Calculated distance to the site's neighbours and change in volume per atom for tin-doped crystals

Below are distance to the site's neighbours and change in volume per atom for 8 tin-doped crystals. Every value comes from r2SCAN calculations done in the unnamed code.

```json
[
  {"crystal": "Ti", "crystal structure": "P6/mmm", "defect": "Sn-doped, cell of 36 atoms", "mean distance to neighbours (Å)": 3.00, "change in volume (%)": 0.311},
  {"crystal": "MgTe", "crystal structure": "wurtzite", "defect": "Sn-doped, cell of 48 atoms", "mean distance to neighbours (Å)": 3.07, "change in volume (%)": 1.245},
  {"crystal": "WSi2", "crystal structure": "P6_222", "defect": "Sn-doped, cell of 27 atoms", "mean distance to neighbours (Å)": 2.71, "change in volume (%)": 2.650},
  {"crystal": "MnAlGe", "crystal structure": "P4/nmm", "defect": "Sn-doped, cell of 24 atoms", "mean distance to neighbours (Å)": 2.74, "change in volume (%)": 2.639},
  {"crystal": "Al", "crystal structure": "fcc", "defect": "Sn-doped, cell of 27 atoms", "mean distance to neighbours (Å)": 2.91, "change in volume (%)": 2.555},
  {"crystal": "PbO2", "crystal structure": "Pa-3", "defect": "Sn-doped, cell of 48 atoms", "mean distance to neighbours (Å)": 2.09, "change in volume (%)": -0.969},
  {"crystal": "WSi4C5", "crystal structure": "R3m", "defect": "Sn-doped, cell of 40 atoms", "mean distance to neighbours (Å)": 2.09, "change in volume (%)": 2.166},
  {"crystal": "GaAs", "crystal structure": "Pa-3", "defect": "Sn-doped, cell of 64 atoms", "mean distance to neighbours (Å)": 2.64, "change in volume (%)": 1.109}
]
```

Range of change in volume per atom: from −0.969 % for Sn-doped PbO2 up to 2.650 % for Sn-doped WSi2. No clear relation between distance to the site's neighbours and change in volume per atom shows up in this table.